Below are 14 point defects in crystals that contain silicon. Their density of states near the Fermi level, distance to the site's neighbours and change in volume per atom come from calculations with LDA, run in the unnamed code.

```
crystal,crystal structure,defect,DOS within 0.4 eV of the Fermi level (states/eV per atom),mean distance to neighbours (Å),change in volume (%)
Si2Ge3C,Imm2,6.67% Bi,0.119,2.5274,2.8
Si4GeSn3,P-43m,"Bi-doped, cell of 32 atoms",0.133,2.7127,2.5
Si4Ge2C,Cm,"Co-doped, cell of 28 atoms",0.156,1.8447,-2.6
Si5Sn,P-3m1,10% P,0.158,2.3190,-1.0
Si3Ge3Sn2C2,R3m,"Ga-doped, cell of 30 atoms",0.169,2.1049,-2.0
WSiGe,Cmmm,12.5% Sn,0.204,2.7136,2.0
PdPtSi2,Pmc2_1,"As-doped, cell of 32 atoms",0.272,2.6357,1.0
Ni4Si3Ge,Pm,"As-doped, cell of 32 atoms",0.287,2.4454,0.2
Co4NiSi10,R-3m,10% Sn,0.305,2.7149,5.6
CoSi2,fluorite,"Bi-doped, cell of 24 atoms",0.316,2.4327,4.7
CoPdIr2Si8,Cmmm,"Fe-doped, cell of 24 atoms",0.329,2.3021,-2.5
WSiC2,P6_3mc,5.56% Bi,0.383,2.2505,1.5
La2Mn3AuSi4,P-4m2,"Zn-doped, cell of 30 atoms",0.821,2.4307,0.2
CeIr2Si2,P4/nmm,"Ge-doped, cell of 30 atoms",1.168,2.4649,0.6
```

Ge-doped CeIr2Si2 has the highest density of states near the Fermi level in the table, 1.168 states/eV per atom. At the other end, Si2Ge3C with 6.67% Bi has the lowest density of states near the Fermi level, 0.119 states/eV per atom. Put the density of states near the Fermi level column next to the distance to the site's neighbours column and no pattern appears. In this set there is no clear link between them. For the density of states near the Fermi level, a mean of 0.178 states/eV per atom holds for the 6 crystals that contain germanium, and a mean of 0.469 states/eV per atom for the others. Co-doped Si4Ge2C has a density of states near the Fermi level of 0.156 states/eV per atom and Si5Sn with 10% P one of 0.158 states/eV per atom, so the two are nearly equal in this respect. Their distance to the site's neighbours tells a different story: 1.8447 Å for Co-doped Si4Ge2C, 2.3190 Å for Si5Sn with 10% P.